Listed below are the band gap and shear modulus of 12 crystals of space group C2/m that contain nitrogen, each of them calculated at the PBE level with the unnamed code.

```
crystal     band gap (eV)  shear modulus (GPa)
ScGaInN3             1.74                 90.5
Sc4In3N7             1.43                112.3
Zr8CN7               0.00                154.4
AlGa6N7              0.78                146.5
Y2Sc3InN6            0.73                114.9
Sr2SiN2Cl2           2.65                 15.6
Y2Sc3AlN6            0.24                120.6
Sc4AlN5              0.26                148.1
NbMo3N4              0.00                207.4
Ti5SnN6              0.00                149.2
YSc4AlN6             0.25                134.3
Ti5Nb2N7             0.00                175.2
```

For the 3 crystals that contain indium, the band gap averages 1.30 eV, whereas for the remaining crystals it averages 0.46 eV. In most cases, a crystal whose shear modulus is higher than that of another has the smaller band gap of the two, though some pairs depart from this pattern. The comparison between AlGa6N7 and Y2Sc3AlN6 does not fit this picture. The shear modulus of AlGa6N7 is 146.5 GPa, higher than the 120.6 GPa of Y2Sc3AlN6, but the band gap of AlGa6N7 is larger, at 0.78 eV compared with 0.24 eV.